Crystals of space group P3m1: formation energy, degree of spin polarisation near the Fermi level, mean nearest-neighbour distance and density of states near the Fermi level

The table below lists formation energy, degree of spin polarisation near the Fermi level, mean nearest-neighbour distance and density of states near the Fermi level for 8 crystals of space group P3m1. All values were calculated with PBE in VASP.

```
crystal    formation energy (eV/atom)  degree of spin polarisation (%)  mean nearest-neighbour distance (Å)  DOS within 0.2 eV of the Fermi level (states/eV per atom)
TaCoW                           0.283                               15                               2.6498                                                      1.173
NiCuIr                          0.061                               16                               2.5429                                                      1.185
Ti5TaC4                        −0.682                               17                               2.1089                                                      0.525
FeCuSe2                        −0.103                               36                               2.3800                                                      1.049
HfCr2CN2                       −0.604                               53                               2.1014                                                      0.525
Fe2Co3Ni                        0.042                               67                               2.4890                                                      1.132
LaLu2TiO6                      −3.241                              100                               2.2059                                                      0.200
La3TiO6                        −3.129                              100                               2.2972                                                      0.267
```

The formation energy of TaCoW is the highest in the set (0.283 eV/atom). The formation energy of LaLu2TiO6 is the lowest (−3.241 eV/atom). In most cases, a higher density of states near the Fermi level goes with a higher formation energy.

Compare NiCuIr and TaCoW. Density of states near the Fermi level: 1.185 states/eV per atom and 1.173 states/eV per atom. Formation energy: 0.061 eV/atom and 0.283 eV/atom. So NiCuIr has the higher density of states near the Fermi level but the lower formation energy. Grouped by whether they contain titanium: mean formation energy is −2.351 eV/atom for the 3 that do and −0.064 eV/atom for those that do not.